### Results for crystals that contain carbon: Young's modulus and elastic constant C13

The table below lists the Young's modulus and elastic constant C13 of 11 crystals that contain carbon, all calculated with MACE-MPA-0 in MACE 0.3.16.

| crystal | structure | Young's modulus (GPa) | C13 (GPa) |
|---|---|---|---|
| TiTaNb2C4 | P4/mmm | 505.1 | 151 |
| NbVSiC | R3m | 175.2 | 136 |
| TaNb2CN2 | P-3m1 | 238.7 | 285 |
| TiCrC | P3m1 | 222.4 | 146 |
| Mn3In2Ru3C2 | P-4m2 | 200.7 | 97 |
| Nb2VCN2 | P-6m2 | 278.3 | 192 |
| TaC | WC type | 242.5 | 175 |
| RuMoSiC | P3m1 | 224.1 | 147 |
| HfV2SiC2 | P3m1 | 206.2 | 129 |
| Si9C | R3m | 115.4 | 51 |
| ZnCr6GeC2 | P4/mmm | 187.9 | 102 |

Of all the entries, TiTaNb2C4 reaches the highest Young's modulus (505.1 GPa), while Si9C has the lowest Young's modulus (115.4 GPa). The elastic constant C13 and the Young's modulus largely go together in this set: a higher elastic constant C13 usually comes with a higher Young's modulus. TaNb2CN2 and TiTaNb2C4 run against this pattern. TaNb2CN2 has the higher elastic constant C13 (285 GPa vs. 151 GPa), and still its Young's modulus, 238.7 GPa, is lower than the 505.1 GPa found for TiTaNb2C4. The 3 crystals that contain tantalum have a mean Young's modulus of 328.8 GPa, compared with 201.3 GPa for the rest.

It should be kept in mind that calculations like these do not show whether each of these crystals can be made, and some have so far existed only on paper.